VASP 6.6.1 calculations with LAK gave the density of states near the Fermi level and Fermi velocity of the 16 crystals of two elements tabulated below. All calculations use structures relaxed earlier with r2SCAN. The formula, not the calculation, gives the mean atomic mass.

```json
[
  {"crystal": "GaSb (I-4m2)", "DOS within 0.2 eV of the Fermi level (states/eV per atom)": 0.345, "mean atomic mass (u)": 95.7, "mean Fermi velocity (×10⁵ m/s)": 13.083},
  {"crystal": "CuAu (P4/mmm)", "DOS within 0.2 eV of the Fermi level (states/eV per atom)": 0.285, "mean atomic mass (u)": 130.3, "mean Fermi velocity (×10⁵ m/s)": 12.176},
  {"crystal": "CuSn (NiAs type)", "DOS within 0.2 eV of the Fermi level (states/eV per atom)": 0.285, "mean atomic mass (u)": 91.1, "mean Fermi velocity (×10⁵ m/s)": 11.836},
  {"crystal": "AuSn (P2_1/m)", "DOS within 0.2 eV of the Fermi level (states/eV per atom)": 0.394, "mean atomic mass (u)": 157.8, "mean Fermi velocity (×10⁵ m/s)": 10.655},
  {"crystal": "MoC (Cmcm)", "DOS within 0.2 eV of the Fermi level (states/eV per atom)": 0.466, "mean atomic mass (u)": 54.0, "mean Fermi velocity (×10⁵ m/s)": 6.258},
  {"crystal": "IrW (Pmma)", "DOS within 0.2 eV of the Fermi level (states/eV per atom)": 0.576, "mean atomic mass (u)": 188.0, "mean Fermi velocity (×10⁵ m/s)": 5.960},
  {"crystal": "Ta2C (CdI2 type)", "DOS within 0.2 eV of the Fermi level (states/eV per atom)": 0.213, "mean atomic mass (u)": 124.6, "mean Fermi velocity (×10⁵ m/s)": 5.598},
  {"crystal": "NbS (NiAs type)", "DOS within 0.2 eV of the Fermi level (states/eV per atom)": 0.648, "mean atomic mass (u)": 62.5, "mean Fermi velocity (×10⁵ m/s)": 5.533},
  {"crystal": "CoP (NiAs type)", "DOS within 0.2 eV of the Fermi level (states/eV per atom)": 0.507, "mean atomic mass (u)": 45.0, "mean Fermi velocity (×10⁵ m/s)": 5.337},
  {"crystal": "CoAs (NiAs type)", "DOS within 0.2 eV of the Fermi level (states/eV per atom)": 0.590, "mean atomic mass (u)": 66.9, "mean Fermi velocity (×10⁵ m/s)": 5.048},
  {"crystal": "AgMo3 (P2/m)", "DOS within 0.2 eV of the Fermi level (states/eV per atom)": 0.682, "mean atomic mass (u)": 98.9, "mean Fermi velocity (×10⁵ m/s)": 4.127},
  {"crystal": "W2N (R-3m)", "DOS within 0.2 eV of the Fermi level (states/eV per atom)": 0.558, "mean atomic mass (u)": 127.2, "mean Fermi velocity (×10⁵ m/s)": 3.883},
  {"crystal": "CoP (WC type)", "DOS within 0.2 eV of the Fermi level (states/eV per atom)": 0.719, "mean atomic mass (u)": 45.0, "mean Fermi velocity (×10⁵ m/s)": 3.808},
  {"crystal": "TiPt (Pmma)", "DOS within 0.2 eV of the Fermi level (states/eV per atom)": 0.821, "mean atomic mass (u)": 121.5, "mean Fermi velocity (×10⁵ m/s)": 3.690},
  {"crystal": "V2C (CdI2 type)", "DOS within 0.2 eV of the Fermi level (states/eV per atom)": 0.403, "mean atomic mass (u)": 38.0, "mean Fermi velocity (×10⁵ m/s)": 2.529},
  {"crystal": "Sc2C (CdI2 type)", "DOS within 0.2 eV of the Fermi level (states/eV per atom)": 0.671, "mean atomic mass (u)": 34.0, "mean Fermi velocity (×10⁵ m/s)": 2.310}
]
```

As a rule, the density of states near the Fermi level is lower where the Fermi velocity is higher. NbS is an exception: its Fermi velocity is higher than that of V2C (5.533 ×10⁵ m/s against 2.529 ×10⁵ m/s), yet its density of states near the Fermi level is higher (0.648 states/eV per atom against 0.403 states/eV per atom).

For Ta2C the Fermi velocity is 5.598 ×10⁵ m/s and the density of states near the Fermi level is 0.213 states/eV per atom. For NbS they are 5.533 ×10⁵ m/s and 0.648 states/eV per atom, so only the density of states near the Fermi level differs clearly. The density of states near the Fermi level is highest for TiPt and lowest for Ta2C, at 0.821 states/eV per atom and 0.213 states/eV per atom.